Crystals that contain carbon, calculated density and mean nearest-neighbour distance

For 20 crystals that contain carbon, the density and mean nearest-neighbour distance were calculated with PBE in VASP 6.6.1 and are given in the table. No calculation lies behind the mean atomic mass. The formula fixes it.

| crystal | structure | mean atomic mass (u) | density (g/cm³) | mean nearest-neighbour distance (Å) |
|---|---|---|---|---|
| Ta5NbC6 | Pmmm | 89.14 | 13.2 | 2.234 |
| Ta2Nb2TeC2S | Pmm2 | 91.42 | 10.1 | 2.396 |
| TiTa3Cr2C6 | P3 | 63.90 | 9.6 | 2.020 |
| Zr2WC3 | I4/mmm | 67.05 | 9.2 | 2.228 |
| Mo2C | Pbcn | 67.97 | 9.0 | 2.102 |
| Hf2Nb4B3C2 | C2 | 71.37 | 8.9 | 2.232 |
| Hf2Nb4B4C | C2 | 71.26 | 8.7 | 2.253 |
| Ta2Al3C4 | P6_3/mmc | 54.54 | 8.0 | 2.060 |
| Nb4VC2N3 | P-6m2 | 48.86 | 7.5 | 2.199 |
| NbC | WC type | 52.46 | 7.5 | 2.276 |
| ZrNbCN | Pmm2 | 52.54 | 7.4 | 2.244 |
| Zr5TaC4 | P3m1 | 68.51 | 7.3 | 2.252 |
| Si2Ge2PbC | Cm | 70.11 | 5.8 | 2.220 |
| Ge5C | P-62m | 62.53 | 5.4 | 2.114 |
| Ti2CO | R-3m | 30.94 | 5.1 | 2.132 |
| Si6SnC9 | P3m1 | 24.71 | 3.8 | 1.832 |
| Si6GeC5 | Cm | 25.10 | 3.5 | 1.932 |
| Si3C5 | P3m1 | 18.04 | 3.2 | 1.773 |
| Al2CO | Ima2 | 20.49 | 2.9 | 1.918 |
| Si5C | Cmc2_1 | 25.41 | 2.3 | 2.086 |

Where the mean atomic mass is higher, the density is mostly higher too. An exception: Si2Ge2PbC, with mean atomic mass 70.11 u, has a density of 5.8 g/cm³, while Ta2Al3C4, with mean atomic mass 54.54 u, has 8.0 g/cm³. So Si2Ge2PbC has the higher mean atomic mass, but its density is lower. More room per atom (20.0 Å³ for Si2Ge2PbC, 11.3 Å³ for Ta2Al3C4) makes Si2Ge2PbC the less dense of the two, even though its atoms are heavier. The mean density is 3.7 g/cm³ among the 5 crystals that contain silicon and 8.0 g/cm³ among the rest.